## Exercise: comparing volume per atom and density across crystals that contain tellurium

The values in the table are not measured but calculated: volume per atom and density for 10 crystals that contain tellurium, obtained with MACE-MPA-0+D3(BJ) in MACE.

```
crystal      structure  volume per atom (Å³)  density (g/cm³)
WMoTe4           P-6m2                  24.5              8.9
W3MoTeSe7           Pm                  21.1              8.7
W3MoTeSe3S4         Pm                  19.7              8.0
ZnPbTeSe           R3m                  32.4              6.1
NaSbTe2           R-3m                  30.2              5.5
Zn4CdTe4S         Imm2                  27.7              5.5
Cd2TeS           P-4m2                  29.8              5.4
Ga2TeS           P-6m2                  25.9              4.8
MgCdTe2          P-4m2                  34.1              4.8
KLaTe2            R-3m                  37.9              4.7
```

On the whole, the volume per atom decreases as the density increases. Check ZnPbTeSe and Ga2TeS for yourself. ZnPbTeSe has the higher density (6.1 g/cm³, against 4.8 g/cm³ for Ga2TeS), yet its volume per atom (32.4 Å³) is larger than that of Ga2TeS (25.9 Å³). For ZnPbTeSe, the larger volume per atom would by itself lower the density. Its atoms, however, are heavier on average than those of Ga2TeS (119.8 u against 74.8 u), and this is why ZnPbTeSe ends up the denser of the two. Averaged over the 3 crystals that contain molybdenum, the volume per atom is 21.8 Å³, against 31.1 Å³ for the remaining crystals. Looking down the volume per atom column, the largest value belongs to KLaTe2 (37.9 Å³) and the smallest to W3MoTeSe3S4 (19.7 Å³).

Keep in mind that these calculations cannot show whether every crystal listed can actually be made, and some are known only on paper.